Table of formation energy, mean nearest-neighbour distance and density, crystals that contain nitrogen

Calculations with SevenNet-l3i5+D3(BJ) in SevenNet were carried out for 10 crystals that contain nitrogen. The table gives the resulting formation energy, mean nearest-neighbour distance and density. The mean atomic mass is derived from the formula alone and does not come from the calculations.

```
crystal        structure  mean atomic mass (u)  formation energy (eV/atom)  mean nearest-neighbour distance (Å)  density (g/cm³)
CuH12C4N20Cl2       P4nc                    12                     −0.1053                               1.2331              2.0
RbGaH8N4            P4/n                    16                     −0.4357                               1.2237              2.5
YAl4N5              Immm                    27                     −1.2980                               2.0126              4.6
Ti2N2O            Cmc2_1                    28                     −1.8065                               1.8555              2.9
Al4Ga3InN8            Cm                    34                     −0.9608                               1.9181              4.9
Ga3AlN4               Cm                    37                     −0.8409                               1.9222              5.4
Ge3N4              Fd-3m                    39                     −0.1304                               1.9318              6.5
NbNO              I4_1md                    41                     −1.5764                               1.9726              5.1
GaIn2N3               Cc                    57                     −0.1974                               2.0320              6.6
La2Lu2N3F3            Pm                    73                     −2.6378                               2.2916              7.8
```

The highest density in the table belongs to La2Lu2N3F3, at 7.8 g/cm³. The lowest belongs to CuH12C4N20Cl2, at 2.0 g/cm³. In most cases, a crystal with a higher density also has a higher mean atomic mass. Comparing YAl4N5 with Ti2N2O gives a counterexample. The density is higher for YAl4N5 (4.6 g/cm³ against 2.9 g/cm³), while the mean atomic mass is lower (27 u against 28 u). The lower density of Ti2N2O despite its heavier atoms is explained by its volume per atom, which is 16.28 Å³, compared with 9.59 Å³ for YAl4N5.